Listed here are 15 point defects in crystals that contain silicon together with their substitution energy and maximum gap near the Fermi level. The calculations used r2SCAN+rVV10 as implemented in the unnamed plane-wave code.

\begin{tabular}{lrrrr}
\hline
crystal & crystal structure & defect & substitution energy (eV) & max. gap near the Fermi level (eV) \\
\hline
Mg2SiO4 & spinel & Sb-doped, cell of 56 atoms & 8.42 & 1.6 \\
Si3N4 & P6\_3/m & S-doped, cell of 42 atoms & 6.10 & 3.6 \\
SiC & P3m1 & Ge-doped, cell of 70 atoms & 4.57 & 1.7 \\
BaCuSi2P3 & P2\_1/m & Pb-doped, cell of 28 atoms & 1.68 & 0.6 \\
SiN2 & Pa-3 & Co-doped, cell of 48 atoms & 3.17 & 2.6 \\
CdSiP2 & I-42d & Se-doped, cell of 40 atoms & 2.26 & 1.4 \\
BaSi2 & Pnma & Zn-doped, cell of 48 atoms & 1.28 & 0.8 \\
Si5GeN8 & Pm & C-doped, cell of 42 atoms & 3.55 & 2.9 \\
SiO2 & P4\_2/mnm & Pt-doped, cell of 48 atoms & 7.96 & 3.5 \\
In2Si2O7 & C2/m & Fe-doped, cell of 44 atoms & 6.31 & 1.0 \\
Cd2Si2As3P & C2 & S-doped, cell of 32 atoms & 0.50 & 1.1 \\
Si2Ge & P-3m1 & As-doped, −1.2\% biaxial strain in the (0001) plane, cell of 54 atoms & 0.52 & 0.2 \\
SiBi4Te7 & P-3m1 & Sn-doped, cell of 48 atoms & 0.15 & 0.5 \\
ZrSiO4 & I4\_1/amd & C-doped, cell of 36 atoms & 8.90 & 1.8 \\
CuSiO3 & Pmma & Ag-doped, cell of 40 atoms & 1.97 & 1.4 \\
\hline
\end{tabular}

The largest maximum gap near the Fermi level in the table belongs to S-doped Si3N4, at 3.6 eV, and the smallest to As-doped Si2Ge, at 0.2 eV. Crystals with a higher substitution energy mostly have a larger maximum gap near the Fermi level as well. Sb-doped Mg2SiO4 and C-doped Si5GeN8 go against this: Sb-doped Mg2SiO4 has the higher substitution energy of the two (8.42 eV against 3.55 eV), yet its maximum gap near the Fermi level is smaller, 1.6 eV against 2.9 eV.

The defects are neutral, and their energies are for atoms exchanged with the pure elements.